Calculations with PBE+D3(BJ) in GPAW were made for 16 crystals that contain phosphorus, and the effective electron mass, effective hole mass and minimum direct gap obtained from them are listed below. The crystal structures had been relaxed beforehand with PBE. No calculation was needed for the mean atomic mass, which was obtained from the formula of each crystal.

```
crystal     structure  electron mass (mₑ)  mean atomic mass (u)  hole mass (mₑ)  minimum direct gap (eV)
LiCdPO4           I-4                0.57                    31            3.89                     3.75
Li3PS4          I-42m                1.15                    23            1.43                     2.79
Li4CdP2          R-3m                0.54                    29            0.64                     1.38
CdP2           Pna2_1                0.54                    58            0.55                     1.67
AlB2AsP2         P3m1                0.38                    31            0.33                     1.40
Al5Sb2As2P         Cm                0.36                    56            0.33                     0.92
GaBP2            P3m1                0.32                    36            0.32                     0.96
Al6SbAs3P2         Cm                0.18                    48            0.29                     1.33
Al2AsP            R3m                0.33                    40            0.28                     2.10
AlGaInP3         Imm2                0.13                    51            0.23                     1.41
AlGa3AsP3          Cm                0.12                    50            0.21                     1.35
Ga8SbP7            Cm                0.10                    56            0.20                     0.46
Ga3In2P5         Imm2                0.07                    59            0.18                     0.92
AlIn5P6          P3m1                0.07                    66            0.18                     0.77
AlIn2As2P          Cm                0.04                    73            0.09                     0.46
Ga5As4P           I-4                0.03                    68            0.08                     0.47
```

As a tendency, the effective electron mass increased along with the effective hole mass across the table. One exception was LiCdPO4: its effective hole mass was larger than that of Li3PS4 (3.89 mₑ against 1.43 mₑ), yet its effective electron mass, 0.57 mₑ, was smaller than the 1.15 mₑ of Li3PS4.